The following table gathers calculated volume per atom, formation energy and band gap for 15 crystals of four elements. The calculations were performed in CP2K at the LDA level. The mean atomic mass requires no calculation, being determined by the composition.

| crystal | volume per atom (Å³) | mean atomic mass (u) | formation energy (eV/atom) | band gap (eV) |
|---|---|---|---|---|
| Si3GeN4O2 (P1) | 12.0 | 24.5 | −1.700 | 4.9 |
| Si3Ge2CN8 (Pm) | 10.0 | 25.3 | −0.765 | 1.7 |
| Ga2B2AsN3 (Pmm2) | 13.5 | 34.8 | −0.126 | 1.1 |
| Si2Ge3SnN8 (Pm) | 11.9 | 36.1 | −0.683 | 2.7 |
| Al3BAs2P2 (Pmm2) | 18.7 | 37.9 | −0.312 | 0.6 |
| ScNi6C2S2 (Pm) | 12.2 | 44.1 | −0.272 | 0.0 |
| Y2ScInN4 (C2/m) | 12.8 | 49.2 | −1.654 | 0.8 |
| Mg4Te2SeS (Aem2) | 28.2 | 57.9 | −1.043 | 1.9 |
| Al2In2As3N (R3m) | 21.6 | 65.3 | −0.226 | 0.0 |
| AlInSbAs (Pmm2) | 27.8 | 84.6 | −0.219 | 0.3 |
| TiMoTe2Se2 (Pm) | 22.7 | 92.8 | −0.579 | 0.0 |
| ZnPbAsP (P3m1) | 23.7 | 94.6 | 0.002 | 0.0 |
| AlGa3Bi3N (Pmm2) | 24.1 | 109.6 | 0.044 | 0.0 |
| ScGeSb3Te7 (P3m1) | 29.7 | 114.7 | −0.345 | 0.3 |
| InSb3Te4Se2 (R3m) | 28.8 | 114.8 | −0.200 | 0.0 |

The formation energy is highest for AlGa3Bi3N, with 0.044 eV/atom, and lowest for Si3GeN4O2, with −1.700 eV/atom. In most cases, the crystal with the higher formation energy of a given pair is the one with the smaller band gap. The tendency does not hold for Ga2B2AsN3 and TiMoTe2Se2. Although the formation energy of Ga2B2AsN3 is higher (−0.126 eV/atom as against −0.579 eV/atom), its band gap of 1.1 eV is larger than the 0.0 eV of TiMoTe2Se2. If one separates the 3 crystals that contain silicon from the others, the mean formation energy is −1.049 eV/atom in the first group and −0.411 eV/atom in the second. It is usual for LDA to give slightly too small a volume, and therefore slightly too high a density.